Density of states near the Fermi level and maximum zone-centre phonon frequency without LO shift of crystals that contain zirconium

Below you will find 9 crystals that contain zirconium, together with their density of states near the Fermi level and maximum zone-centre phonon frequency without LO shift. These numbers were calculated using the unnamed plane-wave code and r2SCAN.

```
crystal    structure  DOS within 0.2 eV of the Fermi level (states/eV per atom)  max. phonon at Γ, no LO shift (cm⁻¹)
ZrHf2TiN4      I-4m2                                                        0.3                                   550
Zr2Fe         I4/mcm                                                        0.9                                   253
ZrVC2         P4/mmm                                                        0.5                                   729
Zr3RuN4       I4/mmm                                                        0.4                                   573
ZrB        rock salt                                                        0.6                                   423
ZrHf2C2N        P3m1                                                        0.2                                   656
ZrNbC2         P-3m1                                                        0.3                                   627
Zr3HfN4       P4/mmm                                                        0.3                                   509
ZrC        rock salt                                                        0.1                                   403
```

Knowing the maximum zone-centre phonon frequency without LO shift of a crystal in this table tells us little about its density of states near the Fermi level. Among the crystals in the table, 4 contain carbon. Their mean maximum zone-centre phonon frequency without LO shift is 604 cm⁻¹, whereas the mean for the others is 462 cm⁻¹. The highest maximum zone-centre phonon frequency without LO shift in this table is that of ZrVC2, 729 cm⁻¹, while the lowest is that of Zr2Fe, 253 cm⁻¹.